### Minimum direct gap, electron affinity and ionisation energy of films with (11-20) faces that contain tin

The following table holds 14 films with (11-20) faces that contain tin. For each of them the minimum direct gap, electron affinity and ionisation energy were calculated with PBE, and the program used was VASP 6.6.1. Before these calculations, the structures were relaxed with a different method, PBEsol.

| crystal | crystal structure | film | minimum direct gap (eV) | electron affinity (eV) | ionisation energy (eV) |
|---|---|---|---|---|---|
| GeSn2C(11-20) | R3m | 5.8 Å | 0.41 | 4.1 | 4.314 |
| SnGeSiC(11-20) | R3m | 7.5 Å | 0.25 | 4.3 | 4.481 |
| SiGe3Sn2(11-20) | P3m1 | 8.4 Å, H-capped | 1.17 | 3.6 | 4.508 |
| SiGeSn2(11-20) | R3m | 8.6 Å, H-capped | 1.13 | 3.6 | 4.519 |
| SnC(11-20) | wurtzite | 10.7 Å, H-capped | 1.95 | 2.6 | 4.563 |
| Si2GeSn(11-20) | R3m | 8.1 Å, H-capped | 1.10 | 3.5 | 4.572 |
| Ge2Sn(11-20) | P3m1 | 6.3 Å, H-capped | 1.32 | 3.6 | 4.592 |
| Si3GeSn2(11-20) | P3m1 | 8.3 Å, H-capped | 1.22 | 3.4 | 4.612 |
| GeSnTeSe(11-20) | R3m | 4.2 Å | 0.87 | 3.8 | 4.632 |
| GeSnTeS(11-20) | R3m | 4.2 Å | 1.33 | 3.8 | 4.794 |
| SiGe2Sn(11-20) | R3m | 4.1 Å, H-capped | 2.01 | 3.1 | 4.948 |
| Si2Ge3Sn(11-20) | P3m1 | 4.1 Å, H-capped | 2.05 | 2.9 | 4.951 |
| Si3Ge2Sn(11-20) | P3m1 | 4.0 Å, H-capped | 2.07 | 2.9 | 4.982 |
| CdSnO3(11-20) | R-3 | 8.2 Å | 1.25 | 5.6 | 6.834 |

The ionisation energy ranges from 4.314 eV for GeSn2C(11-20) up to 6.834 eV for CdSnO3(11-20). On the whole, the minimum direct gap is larger where the ionisation energy is higher, although this is a tendency and not a strict rule.

GeSnTeSe(11-20) and SnC(11-20) go against this. Although GeSnTeSe(11-20) has the higher ionisation energy of the two (4.632 eV and 4.563 eV), its minimum direct gap of 0.87 eV is smaller than the 1.95 eV of SnC(11-20). Likewise, CdSnO3(11-20) has a higher ionisation energy than SiGe2Sn(11-20) (6.834 eV and 4.948 eV), while its minimum direct gap is smaller: 1.25 eV for CdSnO3(11-20) and 2.01 eV for SiGe2Sn(11-20). A similar ionisation energy does not guarantee a similar minimum direct gap. SiGeSn2(11-20) has 4.519 eV and SnC(11-20) has 4.563 eV, but their minimum direct gaps are 1.13 eV and 1.95 eV.